## Films with (11-20) faces compared by band gap and electron affinity

We calculate the band gap and electron affinity of 16 films with (11-20) faces. We use SCAN and run the calculations in VASP. The table below shows the results. The geometries are those relaxed with r2SCAN, not with the method used for the values.

```
crystal,crystal structure,film,band gap (eV),electron affinity (eV)
InAlSb2(11-20),P3m1,4.5 Å,1.63,3.746
CdHgS2(11-20),R3m,6.2 Å,1.53,4.422
Cd2HgTe2Se(11-20),P3m1,6.8 Å,1.22,4.225
Cd2HgS3(11-20),P3m1,8.3 Å,1.58,4.521
CdPb4Te4S(11-20),R3m,6.6 Å,0.41,4.317
NaBeAs(11-20),P6_3/mmc,7.6 Å,2.03,2.717
MgPbSe2(11-20),R-3m,8.1 Å,2.03,3.313
Al2GaSb3(11-20),P3m1,6.5 Å,0.18,4.816
Zn2TeS(11-20),R3m,8.1 Å,2.23,3.473
Na2PtC2(11-20),P-3m1,4.5 Å,0.94,2.010
ScAlO3(11-20),R3c,10.1 Å,4.39,2.548
Cd2HgTeS2(11-20),P3m1,6.4 Å,1.48,4.295
NaLaO2(11-20),R-3m,7.2 Å,2.89,0.970
MgZnO2(11-20),P3m1,9.8 Å,2.53,3.386
Al4GaAsP4(11-20),R3m,7.8 Å,1.64,4.226
Ge(11-20),P6_3/mmc,"4.0 Å, H-capped",3.00,2.554
```

Al2GaSb3(11-20) has the largest electron affinity in the table, at 4.816 eV. NaLaO2(11-20) has the smallest, at 0.970 eV. As a rule, a larger band gap comes with a smaller electron affinity. The rule is a tendency, not a law. An exception is Zn2TeS(11-20) against Na2PtC2(11-20). Its band gap is larger (2.23 eV against 0.94 eV), yet its electron affinity is larger (3.473 eV against 2.010 eV). Group the crystals. Those that contain sodium (3 of them) average 1.899 eV in electron affinity. The remaining ones average 3.834 eV.